For 18 crystals that contain tungsten, the mean nearest-neighbour distance and density have been calculated with PBEsol, using VASP 6.6.1. The results are collected in the table below. The column for mean atomic mass requires no calculation, since it is determined by the formula.

| crystal | structure | mean nearest-neighbour distance (Å) | mean atomic mass (u) | density (g/cm³) |
|---|---|---|---|---|
| W2TeO9 | P-3m1 | 1.90 | 53 | 6.465 |
| ReW3O12 | P4/mmm | 1.89 | 58 | 7.045 |
| WSiC2 | Cm | 1.91 | 59 | 8.503 |
| WMo7N8 | P3m1 | 2.13 | 60 | 10.178 |
| V2Co9W | R3m | 2.42 | 68 | 10.594 |
| WSb2S6 | Aea2 | 2.35 | 69 | 4.973 |
| WO2 | rutile | 1.97 | 72 | 10.858 |
| WMoSi3Ge | Pm | 2.59 | 73 | 8.809 |
| TaCr2WP4 | Amm2 | 2.36 | 74 | 9.152 |
| Ta2Nb2WC5 | R-3m | 2.20 | 79 | 12.133 |
| TiW3CN3 | P3m1 | 2.15 | 82 | 13.458 |
| VW4N5 | I4/m | 2.10 | 86 | 14.341 |
| TaNb2W3C5 | Cm | 2.11 | 89 | 12.894 |
| HfW2N3 | P-3m1 | 2.16 | 98 | 15.624 |
| CrW | Cmmm | 2.58 | 118 | 14.344 |
| WMo2 | P-3m1 | 2.69 | 125 | 13.095 |
| CoNiW8Si2 | P422 | 2.48 | 137 | 16.195 |
| NbW3 | Cu3Au type | 2.86 | 161 | 16.213 |

Among all entries, the mean nearest-neighbour distance is largest for NbW3, with 2.86 Å, and smallest for ReW3O12, with 1.89 Å. The table shows a tendency for mean nearest-neighbour distance and mean atomic mass to increase together, though not without exceptions.

This does not hold for V2Co9W and VW4N5. The mean nearest-neighbour distance is 2.42 Å for V2Co9W and 2.10 Å for VW4N5, while the mean atomic mass is 68 u and 86 u, so the mean atomic mass of V2Co9W is lower. Although the mean nearest-neighbour distance of WMoSi3Ge (2.59 Å) is close to that of CrW (2.58 Å), their mean atomic masses differ markedly, at 73 u and 118 u.

It should be stated that calculations of this kind do not establish whether all of these crystals can be made, and some of them exist only on paper.